Computed densities of states near the Fermi level of crystals that contain niobium

The table lists 6 crystals that contain niobium together with their densities of states near the Fermi level, calculated with LDA+SOC in GPAW 26.7.0. All calculations use structures relaxed beforehand with PBE+D3(BJ). The column of mean atomic masses does not derive from the calculations. It follows from the composition given by the formula.

```
crystal            mean atomic mass (u)  DOS within 0.2 eV of the Fermi level (states/eV per atom)
NbWS4 (Pm)                           67                                                        0.4
NbWSe2S2 (P3m1)                      83                                                        0.5
NbWSe2S2 (P-6m2)                     83                                                        0.5
NbPtTe2Se2 (P2/m)                   117                                                        0.7
NbS2 (P6_3/mmc)                      52                                                        0.9
NbSeS (P6_3mc)                       68                                                        0.9
```

A mean density of states near the Fermi level of 0.5 states/eV per atom is found for the 3 crystals that contain tungsten, and one of 0.8 states/eV per atom for the rest. Within this table, the density of states near the Fermi level and the mean atomic mass show no clear relation.